**Density of states near the Fermi level, mean nearest-neighbour distance, surface energy and work function for a set of films with (010) faces that contain silicon**

The table lists the density of states near the Fermi level, mean nearest-neighbour distance, surface energy and work function of 11 films with (010) faces that contain silicon. All values were calculated with PBEsol in Quantum ESPRESSO 7.5.

```
crystal	crystal structure	film	DOS within 0.2 eV of the Fermi level (states/eV per atom)	mean nearest-neighbour distance (Å)	surface energy (J/m²)	work function (eV)
PtSi(010)	Pnma	7.2 Å	0.374	2.369	1.7	4.95
ZrTiSi2(010)	Pmc2_1	15.4 Å	0.628	2.512	2.5	3.80
HfTiSi2(010)	Pmc2_1	5.1 Å	1.061	2.498	2.6	4.19
Ni2SiGe(010)	P2_1/m	3.4 Å	0.614	2.237	1.7	4.60
ZrTiSi4(010)	P-1	15.1 Å	0.379	2.484	1.8	3.85
NiPtSi2(010)	Pmc2_1	17.4 Å	0.426	2.316	2.3	4.78
TiSi(010)	Pnma	7.2 Å	0.692	2.435	2.2	4.01
NiPdSi2(010)	Pmc2_1	17.5 Å	0.411	2.325	2.0	4.38
TiSiGe(010)	C2/c	12.5 Å	0.507	2.549	1.7	4.59
Si2GeC(010)	Cm	5.1 Å	0.396	1.991	1.3	5.13
WSiC2(010)	Pmn2_1	13.3 Å	0.778	1.902	3.0	4.48
```

Where the density of states near the Fermi level was higher, the surface energy was mostly higher too. Ni2SiGe(010) and NiPdSi2(010) did not fit this. The density of states near the Fermi level of Ni2SiGe(010) was higher (0.614 states/eV per atom against 0.411 states/eV per atom), but its surface energy, 1.7 J/m², was lower than the 2.0 J/m² of NiPdSi2(010). Another exception was found for TiSiGe(010), which had a higher density of states near the Fermi level than ZrTiSi4(010) (0.507 states/eV per atom and 0.379 states/eV per atom) but a surface energy that was lower (1.7 J/m² and 1.8 J/m²). Of all entries, WSiC2(010) had the highest surface energy, at 3.0 J/m², and Si2GeC(010) the lowest, at 1.3 J/m².